Calculated Fermi velocity and Young's modulus of crystals that contain platinum

This table covers 9 crystals that contain platinum. The columns give Fermi velocity and Young's modulus, calculated with LDA in the unnamed code. The column for mean atomic mass is not a result of the calculations. It is taken from the formula.

```
crystal,structure,mean Fermi velocity (×10⁵ m/s),Young's modulus (GPa),mean atomic mass (u)
PtGeAs,half-Heusler,7.84,76.53,114.21
AuPt,CsCl type,4.97,102.75,196.03
AuPt,R-3m,6.45,153.44,196.03
AuPt,WC type,7.34,161.83,196.03
TaPt3,Cu3Au type,2.62,234.49,191.55
NbPt3,Cu3Au type,2.62,255.98,169.54
FeNiPt2,P4/mmm,3.17,295.31,126.17
TiPt3,Cu3Au type,2.60,339.81,158.28
VPt3,Cu3Au type,2.72,342.15,159.05
```

Where the Fermi velocity is higher, the Young's modulus is mostly lower. AuPt (WC type) and AuPt (CsCl type) break the trend. The Fermi velocity is higher for AuPt (WC type) (7.34 ×10⁵ m/s) than for AuPt (CsCl type) (4.97 ×10⁵ m/s). The Young's modulus is higher for AuPt (WC type) (161.83 GPa) than for AuPt (CsCl type) (102.75 GPa). The series VPt3 342.15 GPa, NbPt3 255.98 GPa, TaPt3 234.49 GPa replaces one element by the next one down its group. The Young's modulus decreases at each step.